This table reports the energy above the bulk, band gap and mean nearest-neighbour distance of 8 sheets that contain tungsten, calculated with r2SCAN+D3(BJ) using VASP 6.6.1.

```
crystal	form	energy above the bulk (J/m²)	band gap (eV)	mean nearest-neighbour distance (Å)
WMoTe2Se2	2 layers	0.5	0.000	2.6138
NbWSe4	single layer	0.5	0.000	2.5453
HfWSe4	2 layers	0.4	0.000	2.5724
TaWTe2S2	single layer	0.5	0.000	2.5304
W2SnSe2S4	single layer	0.4	0.621	2.4628
W3MoS8	2 layers	0.5	1.411	2.4035
WMoSe4	single layer	0.4	1.597	2.5280
W2Mo2Se3S5	single layer	0.4	1.767	2.4306
```

Despite nearly equal mean nearest-neighbour distance (2.5304 Å for TaWTe2S2, 2.5280 Å for WMoSe4), these two crystals differ clearly in band gap (0.000 eV and 1.597 eV). Crystals with a larger mean nearest-neighbour distance tend to have a smaller band gap. Compared with W2SnSe2S4, WMoSe4 has a larger mean nearest-neighbour distance (2.5280 Å vs. 2.4628 Å) and still a larger band gap (1.597 eV vs. 0.621 eV), contrary to the trend. The 4 crystals that contain molybdenum have a mean band gap of 1.194 eV, compared with 0.155 eV for the rest.